Calculated density of states near the Fermi level and volume per atom for a set of crystals of space group Pm

The table below lists the density of states near the Fermi level and volume per atom of 18 crystals of space group Pm. All values were calculated with PBEsol in the unnamed plane-wave code.

<table>
<tr><th>crystal</th><th>DOS within 0.2 eV of the Fermi level (states/eV per atom)</th><th>volume per atom (Å³)</th></tr>
<tr><td>Ge3Sn4Pb</td><td>0.1</td><td>30.8</td></tr>
<tr><td>In4Ag3Sb</td><td>0.4</td><td>22.9</td></tr>
<tr><td>HfTiSiGe</td><td>0.3</td><td>16.2</td></tr>
<tr><td>Cu3Ag3Sn2</td><td>0.2</td><td>16.1</td></tr>
<tr><td>Hf2TiVSi4</td><td>0.5</td><td>15.3</td></tr>
<tr><td>Nb3Co3Si2GeSn</td><td>0.8</td><td>15.2</td></tr>
<tr><td>V3Mn3Sn2</td><td>0.8</td><td>14.0</td></tr>
<tr><td>Ni3PtGe4</td><td>0.3</td><td>13.9</td></tr>
<tr><td>Ti3NiSi4</td><td>0.5</td><td>13.7</td></tr>
<tr><td>Ni2Pt2Si3Ge</td><td>0.2</td><td>13.7</td></tr>
<tr><td>Ni3IrSiGe3</td><td>0.3</td><td>13.4</td></tr>
<tr><td>Ni3RuSiGe3</td><td>0.3</td><td>13.2</td></tr>
<tr><td>Ni3RuSi2Ge2</td><td>0.2</td><td>12.8</td></tr>
<tr><td>Ni3IrSi3Ge</td><td>0.3</td><td>12.8</td></tr>
<tr><td>Co2Ni2SiGe3</td><td>0.4</td><td>12.6</td></tr>
<tr><td>Co3PdSi3Ge</td><td>0.3</td><td>12.5</td></tr>
<tr><td>Co2IrRuSi4</td><td>0.4</td><td>12.5</td></tr>
<tr><td>MnRhB2P2</td><td>0.4</td><td>11.0</td></tr>
</table>

The largest volume per atom in the table belongs to Ge3Sn4Pb, with 30.8 Å³. The smallest volume per atom is that of MnRhB2P2, with 11.0 Å³. The density of states near the Fermi level does not follow the volume per atom in any recognizable way across the crystals listed. The crystals Hf2TiVSi4 and Nb3Co3Si2GeSn are almost equal in volume per atom (15.3 Å³ and 15.2 Å³) but distinctly different in density of states near the Fermi level (0.5 states/eV per atom and 0.8 states/eV per atom).